Crystals of two elements: Fermi velocity and density of states near the Fermi level

We calculated the Fermi velocity and density of states near the Fermi level of 11 crystals of two elements with v2-sregTM, using VASP. The results are given in the table. We took the structures from earlier relaxations with r2SCAN. The mean atomic mass needs no calculation. It follows from the formula.

```
crystal	structure	mean Fermi velocity (×10⁵ m/s)	DOS within 0.2 eV of the Fermi level (states/eV per atom)	mean atomic mass (u)
SnTe	CsCl type	7.196	0.7	123.16
CoN	zinc blende	4.809	0.7	36.47
TiSe	NiAs type	2.449	0.6	63.42
YS	rock salt	8.681	0.5	60.48
Cu3Ag	C2/m	10.153	0.3	74.63
Pt3Rh	Cu3Au type	3.433	1.8	172.04
NiPt	P4/mmm	3.942	1.1	126.89
VPt	Pmma	3.160	1.0	123.01
YO	rock salt	8.439	0.4	52.45
Ni3Sn	Fm-3m	4.650	0.7	73.70
YTe	rock salt	7.729	0.6	108.25
```

Of all entries, Cu3Ag has the highest Fermi velocity (10.153 ×10⁵ m/s). TiSe has the lowest (2.449 ×10⁵ m/s). Where the density of states near the Fermi level is higher, the Fermi velocity is usually lower. Compare NiPt and TiSe. The density of states near the Fermi level is 1.1 states/eV per atom for NiPt and 0.6 states/eV per atom for TiSe. The Fermi velocity of NiPt, 3.942 ×10⁵ m/s, is nevertheless higher than that of TiSe, 2.449 ×10⁵ m/s. Crystals that contain yttrium (3 of them) have a mean Fermi velocity of 8.283 ×10⁵ m/s, compared with 4.974 ×10⁵ m/s for the others.